**Calculated distance to the site's neighbours and maximum gap near the Fermi level for indium-doped crystals**

The distance to the site's neighbours and maximum gap near the Fermi level below were calculated for 9 indium-doped crystals with PBEsol, using VASP.

| crystal | crystal structure | defect | mean distance to neighbours (Å) | max. gap near the Fermi level (eV) |
|---|---|---|---|---|
| ZnS | zinc blende | In-doped, cell of 32 atoms | 2.5978 | 1.65 |
| Cu2ZnSnS4 | I-4 | In-doped, cell of 32 atoms | 2.4645 | 0.21 |
| GeSnN2 | Ima2 | In-doped, cell of 32 atoms | 2.2986 | 0.33 |
| Sc4GaN5 | R-3m | In-doped, cell of 40 atoms | 2.2512 | 0.32 |
| SnO2 | P4_2/mnm | In-doped, cell of 24 atoms | 2.1421 | 1.04 |
| TiGeO4 | Cmmm | In-doped, cell of 24 atoms | 2.1130 | 1.54 |
| GaAlN2 | Cm | In-doped, cell of 36 atoms | 2.1066 | 2.55 |
| ZrHf3O8 | Pmm2 | In-doped, cell of 24 atoms | 2.1025 | 3.95 |
| Hf2SiSnO8 | I-4m2 | In-doped, cell of 48 atoms | 2.0000 | 3.03 |

In-doped ZrHf3O8 has the largest maximum gap near the Fermi level in the table, 3.95 eV, and In-doped Cu2ZnSnS4 the smallest maximum gap near the Fermi level, 0.21 eV. Distance to the site's neighbours and maximum gap near the Fermi level mostly run opposite: a larger distance to the site's neighbours usually comes with a smaller maximum gap near the Fermi level. Not all crystals follow this. In-doped ZnS has a larger distance to the site's neighbours than In-doped Sc4GaN5 (2.5978 Å against 2.2512 Å) but a larger maximum gap near the Fermi level (1.65 eV against 0.32 eV). In-doped TiGeO4 (2.1130 Å) and In-doped ZrHf3O8 (2.1025 Å) hardly differ in distance to the site's neighbours, but their maximum gap near the Fermi level is 1.54 eV and 3.95 eV.